## Films with (10-10) faces, calculated surface energy and mean nearest-neighbour distance

Below are the surface energy and mean nearest-neighbour distance of 9 films with (10-10) faces. The values come from PBE calculations done in GPAW, not from measurement.

```
crystal,crystal structure,film,surface energy (J/m²),mean nearest-neighbour distance (Å)
AlGa(10-10),R-3m,10.1 Å,0.6,2.77
Pt2B(10-10),P6_3/mmc,7.6 Å,1.2,2.14
Li3Sc2AlAs3I3(10-10),P31m,6.0 Å,0.5,2.62
VGaC2(10-10),P6_3mc,11.4 Å,1.6,1.90
HfTa2C3(10-10),P-3m1,8.3 Å,3.7,2.10
Rb2SnF6(10-10),P-3m1,16.1 Å,0.2,2.22
TiWN2(10-10),P-3m1,9.9 Å,1.2,2.06
K2PtF6(10-10),P-3m1,5.1 Å,0.2,2.15
In(10-10),R-3m,9.3 Å,0.3,3.10
```

The largest mean nearest-neighbour distance belongs to In(10-10), at 3.10 Å. The smallest belongs to VGaC2(10-10), at 1.90 Å. As a rule, the mean nearest-neighbour distance tends to be smaller where the surface energy is higher. Compare AlGa(10-10) and K2PtF6(10-10): AlGa(10-10) has a higher surface energy, 0.6 J/m² against 0.2 J/m², and still its mean nearest-neighbour distance of 2.77 Å is larger than the 2.15 Å of K2PtF6(10-10).